### Summary of density of states near the Fermi level and degree of spin polarisation near the Fermi level for crystals of three elements

Listed below are 12 crystals of three elements together with their density of states near the Fermi level and degree of spin polarisation near the Fermi level. These values were obtained from PBEsol calculations in VASP 6.6.1.

| crystal | structure | DOS within 0.2 eV of the Fermi level (states/eV per atom) | degree of spin polarisation (%) |
|---|---|---|---|
| Mg3NiO4 | Pm-3m | 0.194 | 4 |
| YMnCo | Imma | 1.035 | 9 |
| BiFeO3 | P4mm | 0.298 | 29 |
| RbMnBi | P4/nmm | 0.692 | 36 |
| Mn3GaC | Pm-3m | 0.728 | 38 |
| Fe3Co3Pt2 | Pmmm | 1.055 | 47 |
| CaMn2Bi2 | P-3m1 | 1.191 | 51 |
| Mn3CuO4 | R-3m | 0.477 | 53 |
| FeCo2Pd2 | R3m | 0.982 | 60 |
| CeAl2Ni | Cmcm | 2.127 | 61 |
| CdCoO3 | P4/mmm | 0.580 | 72 |
| HfVO4 | Cmmm | 0.583 | 100 |

At 2.127 states/eV per atom, the density of states near the Fermi level of CeAl2Ni is the highest in this set. That of Mg3NiO4, at 0.194 states/eV per atom, is the lowest. From these data, no systematic connection between degree of spin polarisation near the Fermi level and density of states near the Fermi level can be identified. A mean density of states near the Fermi level of 0.426 states/eV per atom is obtained for the 5 crystals that contain oxygen, against 1.116 states/eV per atom for all others.